VASP 6.6.1 calculations with PBEsol gave the c-axis product of resistivity and mean free path and transverse speed of sound of the 14 crystals of space group I4/mmm tabulated below.

```
crystal,c-axis product of resistivity and mean free path (×10⁻¹⁶ Ω m²),transverse speed of sound (km/s)
ZrCu2Si2,25.4,3.397
HfAl3,15.7,3.753
BaFe2P2,27.4,3.228
Al3Ag,7.2,2.326
NbNi3,19.1,3.264
TaNi3,16.5,2.888
PtRhIr2,4.2,2.993
Ti2Ta3,6.4,1.541
NbGa3,35.5,3.463
Zr3C2N,13.9,5.134
HfTa2C3,8.7,3.986
Ti2MoCN2,21.5,5.290
Zr2HfN3,10.3,4.148
Ti3C2N,11.4,6.316
```

Of these crystals, Ti3C2N has the highest transverse speed of sound, at 6.316 km/s, and Ti2Ta3 the lowest transverse speed of sound, at 1.541 km/s. Across these crystals, transverse speed of sound and c-axis product of resistivity and mean free path vary without a clear connection. Mean transverse speed of sound: 5.222 km/s for the 4 crystals that contain nitrogen, 3.084 km/s for the rest.